### Computed density, volume per atom and elastic constant C44 for crystals of four elements

We consider 8 crystals of four elements. Their density, volume per atom and elastic constant C44 were calculated at the PET-OMat-S level with UPET 0.3.1 and are listed in the table.

| crystal | structure | density (g/cm³) | volume per atom (Å³) | C44 (GPa) |
|---|---|---|---|---|
| AlGa2Sb2N | P3m1 | 5.0 | 23.44 | 4.4 |
| ZnCd2CuO4 | P3m1 | 6.0 | 14.43 | 14.7 |
| CrAlMoC | P6_3mc | 6.3 | 12.34 | 115.9 |
| KGdIr2S6 | P4/mmm | 6.3 | 20.37 | 22.3 |
| Fe6Si3SnPb2 | P3m1 | 8.4 | 15.73 | 49.6 |
| TaNi6Si3Ge3 | P-6m2 | 8.4 | 12.73 | 82.2 |
| Hf2Ti2CN3 | R3m | 9.7 | 10.90 | 165.5 |
| Hf2VCN2 | P3m1 | 11.3 | 11.00 | 169.9 |

As a rule, though not without exceptions, the crystals with the higher elastic constants C44 show the smaller volumes per atom. Compared with ZnCd2CuO4, KGdIr2S6 has a higher elastic constant C44 (22.3 GPa versus 14.7 GPa) but a volume per atom that is larger (20.37 Å³ versus 14.43 Å³), contrary to the general tendency. The highest elastic constant C44 in the table belongs to Hf2VCN2 (169.9 GPa), and the lowest to AlGa2Sb2N (4.4 GPa). Averaged over the 3 crystals that contain carbon, the elastic constant C44 is 150.4 GPa. For the remaining crystals, the average is 34.6 GPa.